**Calculated density of states near the Fermi level and distance to the site's neighbours of point defects in crystals that contain niobium**

This section reports density of states near the Fermi level and distance to the site's neighbours of 6 point defects in crystals that contain niobium, computed with r2SCAN in VASP.

| crystal | crystal structure | defect | DOS within 0.4 eV of the Fermi level (states/eV per atom) | mean distance to neighbours (Å) |
|---|---|---|---|---|
| NbMo | CsCl type | 12.5% Hf | 0.796 | 2.8195 |
| Hf4NbN5 | R-3m | 25% Ta | 0.299 | 2.2337 |
| Ta3NbC2 | P2/m | 6.25% B | 0.280 | 2.2214 |
| Nb3Al | Pm-3n | Sn-doped, cell of 32 atoms | 1.177 | 2.9643 |
| Nb3Sn | Pm-3n | Al-doped, cell of 32 atoms | 1.111 | 2.8853 |
| HfTa2Nb2C5 | R3m | N-doped, cell of 30 atoms | 0.287 | 2.3139 |

There is a tendency for the distance to the site's neighbours to be larger in crystals whose density of states near the Fermi level is higher, with some exceptions. The tendency does not hold for Hf4NbN5 with 25% Ta compared with N-doped HfTa2Nb2C5. With a higher density of states near the Fermi level (0.299 states/eV per atom, against 0.287 states/eV per atom for N-doped HfTa2Nb2C5), Hf4NbN5 with 25% Ta has a smaller distance to the site's neighbours, 2.2337 Å against 2.3139 Å. The distance to the site's neighbours ranges from 2.2214 Å for Ta3NbC2 with 6.25% B to 2.9643 Å for Sn-doped Nb3Al.